## Crystals that contain iron: degree of spin polarisation near the Fermi level and maximum atomic spin moment

The following table gives the degree of spin polarisation near the Fermi level and maximum atomic spin moment of 8 crystals that contain iron, as calculated with PBE in FLEUR.

\begin{tabular}{lrr}
\hline
crystal & degree of spin polarisation (\%) & max. spin moment of an atom (μB) \\
\hline
Fe2Ag3Pd3 (P4mm) & 72.06 & 3.200 \\
MnFe3 (P4/mmm) & 48.61 & 2.169 \\
Fe2Pd3 (I4/mmm) & 72.48 & 3.166 \\
Fe2Co3 (I4/mmm) & 56.55 & 2.768 \\
MnFe2Co (Imm2) & 32.50 & 2.394 \\
Fe6CoPt (P4/mmm) & 42.12 & 2.797 \\
Fe7Ni (Cmmm) & 15.18 & 2.504 \\
Fe2Co3Pt3 (P-4m2) & 53.55 & 3.029 \\
\hline
\end{tabular}

- On the whole, the degree of spin polarisation near the Fermi level increased with the maximum atomic spin moment, so that crystals with a larger maximum atomic spin moment mostly had a higher degree of spin polarisation near the Fermi level.
- An exception to this tendency was Fe7Ni: its maximum atomic spin moment was larger than that of MnFe3 (2.504 μB against 2.169 μB), yet its degree of spin polarisation near the Fermi level was lower (15.18 % against 48.61 %).
- The maximum atomic spin moment was largest for Fe2Ag3Pd3, at 3.200 μB, and smallest for MnFe3, at 2.169 μB.